For 7 crystals of space group C222, the table gives the lattice parameter b and lattice parameter a that Quantum ESPRESSO yields at the LDA level.

```
crystal  b (Å)  a (Å)
Si2GeO6   8.94   5.08
W2MoGe6   8.24   4.75
W2MoSi6   7.89   4.55
TiSi2O6   9.33   5.09
Si2SnO6   9.44   5.17
Ge2SnO6   9.68   5.45
ZrSi2O6   9.82   5.13
```

The table places Ge2SnO6 at the top in lattice parameter a, with 5.45 Å, and W2MoSi6 at the bottom, with 4.55 Å. A larger lattice parameter a tends to go with a larger lattice parameter b in this set. An exception is Si2SnO6, whose lattice parameter a of 5.17 Å is larger than that of ZrSi2O6 (5.13 Å), while its lattice parameter b, 9.44 Å, is smaller than that of ZrSi2O6, 9.82 Å.